Each row is one of 13 crystals of space group Cm that contain phosphorus, with its density, minimum direct gap and mean nearest-neighbour distance as calculated with LDA in VASP.

| crystal | density (g/cm³) | minimum direct gap (eV) | mean nearest-neighbour distance (Å) |
|---|---|---|---|
| ScGa2PO7 | 4.332 | 4.12 | 1.71 |
| Al2Ga3P5 | 3.496 | 1.87 | 2.34 |
| AlGa3P4 | 3.779 | 1.39 | 2.34 |
| AlGa2InP4 | 4.006 | 1.21 | 2.36 |
| AlIn3P4 | 4.369 | 1.16 | 2.44 |
| AlGa2In3P6 | 4.336 | 1.04 | 2.38 |
| AlGa5AsP5 | 4.133 | 0.91 | 2.30 |
| GaIn4P5 | 4.793 | 0.73 | 2.45 |
| GaIn2P3 | 4.721 | 0.72 | 2.41 |
| AlIn2As2P | 4.888 | 0.66 | 2.44 |
| AlGa6InAs6P2 | 5.017 | 0.59 | 2.40 |
| Ga2In4As3P3 | 5.227 | 0.21 | 2.47 |
| LiPSe2 | 4.363 | 0.19 | 2.35 |

Of all the crystals here, ScGa2PO7 gives the largest minimum direct gap, 4.12 eV, and LiPSe2 the smallest minimum direct gap, 0.19 eV. Most of the time, the crystal with the larger minimum direct gap is the one with the lower density.

Not every pair fits. With 0.73 eV, GaIn4P5 has a larger minimum direct gap than LiPSe2 (0.19 eV), and still its density of 4.793 g/cm³ is higher than that of LiPSe2, 4.363 g/cm³. Next, ScGa2PO7 and AlGa3P4 give us one more exception. Even though ScGa2PO7 has the larger minimum direct gap (4.12 eV, compared with 1.39 eV for AlGa3P4), the density of ScGa2PO7 is higher, at 4.332 g/cm³ against 3.779 g/cm³. Here's one grouping: 8 crystals that contain indium, with a mean minimum direct gap of 0.79 eV, and the others, with a mean of 1.70 eV. Measured volumes are usually a little larger than those from LDA, so its densities are slightly too high. Some of these crystals exist only on paper, and calculations of this kind cannot tell whether all of them can be made.